The table below lists distance to the site's neighbours and change in volume per atom for 7 point defects in crystals that contain gallium. All values were calculated with PBEsol in SIESTA 5.4.2.

```
crystal    crystal structure                                             defect  mean distance to neighbours (Å)  change in volume (%)
KGa2In2               I4/mmm                                             25% Al                           2.7968                   0.9
GaIn2As2P               P3m1                         Ge-doped, cell of 24 atoms                           2.5353                   1.2
AlGaAg2O4              P-3m1                         Zn-doped, cell of 32 atoms                           2.0540                   1.2
GaFe3                  Fm-3m                                             25% Sn                           2.5739                   4.2
Ga4SbAsP2               P3m1                                           6.25% Hg                           2.5410                   0.7
GaSb                  Cmc2_1  6.25% Sn, −1% biaxial strain in the (10-10) plane                           2.6025                  -0.1
GaInTe2               I4/mcm                          P-doped, cell of 32 atoms                           2.3880                  -3.0
```

GaFe3 with 25% Sn comes out with the largest change in volume per atom, 4.2 %. At the other end is P-doped GaInTe2, with -3.0 %. Distance to the site's neighbours and change in volume per atom don't seem to be related here in any clear way.